Calculations with PW91 in SIESTA provided the work function and density of states near the Fermi level for the 11 films that contain palladium in the following table. The crystal structures were relaxed with PBE before these calculations.

```
crystal,crystal structure,film,work function (eV),DOS within 0.2 eV of the Fermi level (states/eV per atom)
Na4PdPtAs4(100),C2/m,20.4 Å,2.1,0.12
PdBi2(010),C2/m,8.7 Å,4.1,0.54
Co4Pd(010),Immm,7.1 Å,4.4,1.22
NiPdGe2(100),Pmn2_1,7.1 Å,4.4,0.47
NiPd(11-20),R-3m,8.1 Å,4.4,1.69
CoPd(001),Fd-3m,7.5 Å,4.6,1.27
FeCoPd2(110),Pmmm,4.4 Å,4.8,1.12
PdSi(100),Pnma,11.2 Å,4.8,0.42
CoPdO2(10-10),R-3m,5.8 Å,4.9,0.76
Cu3Pd(111),Cu3Au type,4.3 Å,4.9,0.40
PdPtSi(100),I-4m2,10.2 Å,5.0,0.38
```

- Between work function and density of states near the Fermi level, the table shows no evident trend.
- The 4 crystals that contain cobalt have a mean density of states near the Fermi level of 1.09 states/eV per atom, while the others average 0.57 states/eV per atom.
- Of all entries, NiPd(11-20) has the highest density of states near the Fermi level (1.69 states/eV per atom) and Na4PdPtAs4(100) the lowest (0.12 states/eV per atom).